## Computed density, basal-plane phonon-limited electron mobility at 300 K and volume per atom of crystals that contain cadmium

Here we turn to 14 crystals that contain cadmium. Their density, basal-plane phonon-limited electron mobility at 300 K and volume per atom, as listed in the table, come from calculations with r2SCAN performed in VASP. The mobility also draws on other calculations: HSE06 bands from VASP, and GGA electron–phonon couplings from Quantum ESPRESSO. As for the mean atomic mass, it follows from the formula alone and is not a product of the calculations.

```
crystal	structure	density (g/cm³)	basal-plane phonon-limited electron mobility at 300 K (cm²/(V s))	volume per atom (Å³)	mean atomic mass (u)
MgCdSe2	P-4m2	4.449	384.7	27.49	74
Zn2CdSeS2	P3m1	4.771	461.4	22.41	64
AlCdSbSe	R3m	4.860	1017.5	29.05	85
Cd3Se2S	P3m1	5.260	631.7	27.74	88
AlCdAsSe	R3m	4.793	1197.7	25.41	73
CdGeN2	I-42d	6.734	880.8	13.13	53
MgCdSnS3	P3m1	4.653	118.9	20.91	59
MgCdTe2	P-4m2	4.716	558.4	34.50	98
MgCdSe2	R3m	4.446	422.1	27.52	74
ZnCdTe2	P3m1	5.634	1067.9	31.91	108
CdSe	wurtzite	5.492	698.2	28.93	96
MgCdO2	R3m	4.997	188.3	14.02	42
Zn2CdSeS2	I-4m2	4.756	471.0	22.48	64
CdS	wurtzite	4.709	390.0	25.47	72
```

Where the basal-plane phonon-limited electron mobility at 300 K is higher, the density is usually higher too. Counter to this trend, the basal-plane phonon-limited electron mobility at 300 K of MgCdTe2 (558.4 cm²/(V s)) is higher than that of MgCdO2 (188.3 cm²/(V s)), and yet the density of MgCdTe2 (4.716 g/cm³) is lower than that of MgCdO2 (4.997 g/cm³). At the upper end of the basal-plane phonon-limited electron mobility at 300 K values stands AlCdAsSe with 1197.7 cm²/(V s). The lower end is held by MgCdSnS3, with 118.9 cm²/(V s).